**Formation energy, mean nearest-neighbour distance and density in crystals of two elements from calculations**

This table lists the formation energy, mean nearest-neighbour distance and density of 6 crystals of two elements. The values were calculated with PBEsol in VASP 6.6.1. The mean atomic mass is not a calculated result. It follows directly from the chemical formula.

| crystal | formation energy (eV/atom) | mean nearest-neighbour distance (Å) | density (g/cm³) | mean atomic mass (u) |
|---|---|---|---|---|
| NaBi (NiAs type) | 0.122 | 2.9840 | 6.48 | 116 |
| Ge3Sn (I-42d) | 0.137 | 2.6928 | 6.82 | 84 |
| TiNb3 (P2/m) | 0.009 | 2.7949 | 7.89 | 82 |
| In4Au (C2/m) | -0.058 | 2.9307 | 9.05 | 131 |
| Co3Rh (P-6m2) | 0.068 | 2.4597 | 10.19 | 70 |
| Ag9Pd5 (P3m1) | 0.002 | 2.7881 | 11.26 | 107 |

The columns for mean nearest-neighbour distance and mean atomic mass show a trend. The mean atomic mass mostly increases as the mean nearest-neighbour distance increases. Comparing NaBi and In4Au shows an exception. The mean nearest-neighbour distance is larger for NaBi (2.9840 Å) than for In4Au (2.9307 Å). The mean atomic mass, however, is lower for NaBi (116 u) than for In4Au (131 u).